### Crystals that contain ruthenium: density and formation energy

Calculated values of the density and formation energy follow for 12 crystals that contain ruthenium. The method is revPBE, and the program is VASP. The mean atomic mass requires no calculation beyond the formula.

| crystal | structure | mean atomic mass (u) | density (g/cm³) | formation energy (eV/atom) |
|---|---|---|---|---|
| GaAuRu2 | P4/mmm | 117.2 | 12.8 | 0.15 |
| AgRu | WC type | 104.5 | 10.8 | 0.57 |
| HfRuP | P-62m | 103.5 | 11.3 | -1.04 |
| RuGe | CsCl type | 86.8 | 10.2 | -0.21 |
| Ta2RuN3 | P-6 | 84.2 | 12.0 | -0.26 |
| ZrRuP | P-62m | 74.4 | 8.0 | -1.10 |
| TiRuP | P-62m | 60.0 | 7.1 | -0.99 |
| TiNbAl4Ru2 | P-4m2 | 56.4 | 6.1 | -0.44 |
| RuSi2 | fluorite | 52.4 | 5.6 | -0.22 |
| TiNbAl4CuRu | Pmm2 | 51.7 | 5.5 | -0.31 |
| TiNbAl4CuRu | P-4m2 | 51.7 | 5.5 | -0.30 |
| CaLaRu2O6 | Fm-3m | 47.7 | 6.3 | -1.69 |

Series with one element going down a group: TiRuP 7.1 g/cm³, ZrRuP 8.0 g/cm³, HfRuP 11.3 g/cm³. The density rises throughout. Crystals with a higher density mostly have a higher mean atomic mass as well. Ta2RuN3 and AgRu run against this tendency. Ta2RuN3 has the higher density, 12.0 g/cm³ against 10.8 g/cm³, but its mean atomic mass, 84.2 u, is lower than the 104.5 u of AgRu. The lower density of AgRu comes from the room its atoms occupy (16.11 Å³ per atom, against 11.62 Å³ for Ta2RuN3). Its mean atomic mass is higher, but density is mean atomic mass divided by volume per atom, and here the volume ratio is the greater. CaLaRu2O6 and RuSi2 deviate too: the higher density belongs to CaLaRu2O6 (6.3 g/cm³, against 5.6 g/cm³ for RuSi2), but so does the lower mean atomic mass (47.7 u, against 52.4 u). Although the atoms of RuSi2 are heavier on average than those of CaLaRu2O6, the density of RuSi2 is lower. This follows from the volume per atom, which is 15.41 Å³ for RuSi2 and 12.58 Å³ for CaLaRu2O6. Since density is mean atomic mass over volume per atom, the larger volume accounts for the difference. For the 3 crystals that contain niobium, the density averages 5.7 g/cm³, compared with 9.3 g/cm³ for all others.

revPBE tends to overestimate volumes slightly and therefore to underestimate densities slightly.